This table contains 9 crystals of two elements. Their density, volume per atom and formation energy were not taken from experiment but calculated with PBE+D2 in Quantum ESPRESSO 7.5. The mean atomic mass is not a calculated result but follows directly from the chemical formula.

| crystal | density (g/cm³) | mean atomic mass (u) | volume per atom (Å³) | formation energy (eV/atom) |
|---|---|---|---|---|
| MoN (P6_3mc) | 9.26 | 55.0 | 9.86 | -0.5622 |
| CoPd (WC type) | 10.67 | 82.7 | 12.86 | 0.1132 |
| CoAg (WC type) | 9.85 | 83.4 | 14.07 | 0.4871 |
| Mg4N (Pm-3m) | 2.29 | 22.2 | 16.12 | -0.2314 |
| NbMo (Cmmm) | 9.33 | 94.4 | 16.80 | -0.0785 |
| ZrSi (Pnma) | 5.72 | 59.7 | 17.32 | -0.9534 |
| ZrSi (P6_3/mmc) | 4.17 | 59.7 | 23.77 | -0.1205 |
| Si3As4 (P6_3/m) | 3.65 | 54.8 | 24.94 | 0.2500 |
| NaCl (P6_3/mmc) | 1.73 | 29.2 | 28.09 | -1.9338 |

A tendency is seen for the density to be higher where the mean atomic mass is higher. Against this tendency, the density of NbMo (9.33 g/cm³) is lower than that of CoPd (10.67 g/cm³), even though the mean atomic mass of NbMo (94.4 u) is higher than that of CoPd (82.7 u). That NbMo is less dense than CoPd while having heavier atoms is accounted for by the room each atom occupies, 16.80 Å³ compared with 12.86 Å³. MoN and Si3As4 have nearly the same mean atomic mass (55.0 u and 54.8 u), but clearly different values of the density (9.26 g/cm³ and 3.65 g/cm³). Among the listed crystals, the density of CoPd is highest and that of NaCl is lowest, with 10.67 g/cm³ and 1.73 g/cm³ respectively.